### Silicon vacancies in crystals that contain nitrogen, defect formation energy and maximum shift of a host atom

For 6 silicon vacancies in crystals that contain nitrogen, we calculated the defect formation energy and maximum shift of a host atom with PBE, using Quantum ESPRESSO. The results are collected in the following table.

```
crystal     crystal structure                                      defect  defect formation energy (eV)  max. shift of a host atom (Å)
ZnSiN2                   P3m1                Si vacancy, cell of 35 atoms                         4.548                            0.7
Si3N4                    P31c  Si vacancy (site 1 of 2), cell of 27 atoms                         9.671                            1.1
Si3GeSn2N8                 Pm  Si vacancy (site 2 of 3), cell of 27 atoms                        10.691                            0.3
Si4GeSnN8                  Pm  Si vacancy (site 1 of 4), cell of 27 atoms                        10.700                            0.3
Si3Ge3N8                   Pm  Si vacancy (site 3 of 3), cell of 27 atoms                        11.097                            0.2
Si5GeN8                    Pm  Si vacancy (site 3 of 5), cell of 27 atoms                        11.143                            0.2
```

In most cases, the crystal with the higher defect formation energy has the smaller maximum shift of a host atom. The Si vacancy in Si3N4 and the Si vacancy in ZnSiN2 go against this tendency. With a defect formation energy of 9.671 eV, the Si vacancy in Si3N4 is above the Si vacancy in ZnSiN2 (4.548 eV), while the maximum shift of a host atom of the Si vacancy in Si3N4, 1.1 Å, is larger than that of the Si vacancy in ZnSiN2, 0.7 Å. The Si vacancy in Si5GeN8 has the highest defect formation energy of all entries (11.143 eV), while the Si vacancy in ZnSiN2 has the lowest (4.548 eV). We treat neutral defects only, with energies for atoms exchanged with the pure elements.